### Mean nearest-neighbour distance and work function for a set of films with (111) faces

The table below lists the mean nearest-neighbour distance and work function of 13 films with (111) faces, which we calculate with r2SCAN in the unnamed plane-wave code.

| crystal | crystal structure | film | mean nearest-neighbour distance (Å) | work function (eV) |
|---|---|---|---|---|
| TaCo3(111) | Cu3Au type | 10.4 Å | 2.4949 | 5.01 |
| W(111) | bcc | 5.5 Å | 2.5366 | 4.20 |
| Cu9Au5Pd6(111) | – | 11 Å, Pd at the surface | 2.6100 | 5.10 |
| HfRh3(111) | Cu3Au type | 4.5 Å | 2.6352 | 4.51 |
| Fe2Co3Pt15(111) | – | 11 Å, Fe at the surface | 2.6858 | 5.36 |
| TiGa3(111) | Cu3Au type | 6.8 Å | 2.7281 | 4.50 |
| Pd(111) | fcc | 6.8 Å | 2.7642 | 5.26 |
| NbCd3(111) | Cu3Au type | 12.2 Å | 2.9609 | 4.13 |
| In3Sn(111) | – | 9 Å, Sn at the surface | 3.0541 | 4.31 |
| YSn3(111) | Cu3Au type | 8.1 Å | 3.1736 | 4.08 |
| YPb3(111) | Cu3Au type | 17.0 Å | 3.2808 | 3.77 |
| ThPb3(111) | – | 11 Å, Pb at the surface | 3.2831 | 3.66 |
| Ac3La(111) | Cu3Au type | 9.4 Å | 3.8697 | 2.96 |

Fe2Co3Pt15(111) has the largest work function in the table, 5.36 eV, and Ac3La(111) has the smallest, 2.96 eV. The mean nearest-neighbour distance and the work function largely run against each other: a larger mean nearest-neighbour distance usually comes with a smaller work function. An exception is Pd(111): its mean nearest-neighbour distance of 2.7642 Å is larger than that of W(111) (2.5366 Å), while its work function of 5.26 eV is larger than that of W(111) (4.20 eV). Likewise, Fe2Co3Pt15(111) has a larger mean nearest-neighbour distance than TaCo3(111) (2.6858 Å versus 2.4949 Å) and still has a work function that is larger, with 5.36 eV against 5.01 eV.